## Density of states near the Fermi level and formation energy of crystals that contain scandium

The table lists density of states near the Fermi level and formation energy for 16 crystals that contain scandium. All values were calculated with r2SCAN+rVV10 in VASP 6.6.1.

| crystal | DOS within 0.2 eV of the Fermi level (states/eV per atom) | formation energy (eV/atom) |
|---|---|---|
| ScBN2 (P3m1) | 0.06 | −0.277 |
| ScB3N4 (Imm2) | 0.08 | −0.639 |
| ScGeSbTe4 (R3m) | 0.09 | −0.550 |
| ScCuGe (P-62m) | 0.15 | −0.722 |
| Sc2GeTe4 (R3m) | 0.19 | −0.990 |
| ScBP2 (P-3m1) | 0.24 | −0.490 |
| ScRuGe (P-62m) | 0.27 | −0.862 |
| ScCu2 (I4/mmm) | 0.35 | −0.248 |
| ScRhGe (P-62m) | 0.36 | −1.067 |
| ScHfSn (P4/nmm) | 0.56 | −0.589 |
| ScV2BrN2 (P-6m2) | 0.70 | −1.142 |
| Sc2GeTe4 (R-3m) | 0.74 | −0.363 |
| ScHfSb (P4/nmm) | 0.76 | −0.768 |
| ScHfAl (P4/nmm) | 0.84 | −0.221 |
| ScPdSn (half-Heusler) | 0.86 | −0.888 |
| Mg2Sc6C (Fm-3m) | 0.99 | −0.259 |

In this set, the density of states near the Fermi level does not follow the formation energy in any clear way. The highest formation energy belongs to ScHfAl, at −0.221 eV/atom. The lowest belongs to ScV2BrN2, at −1.142 eV/atom.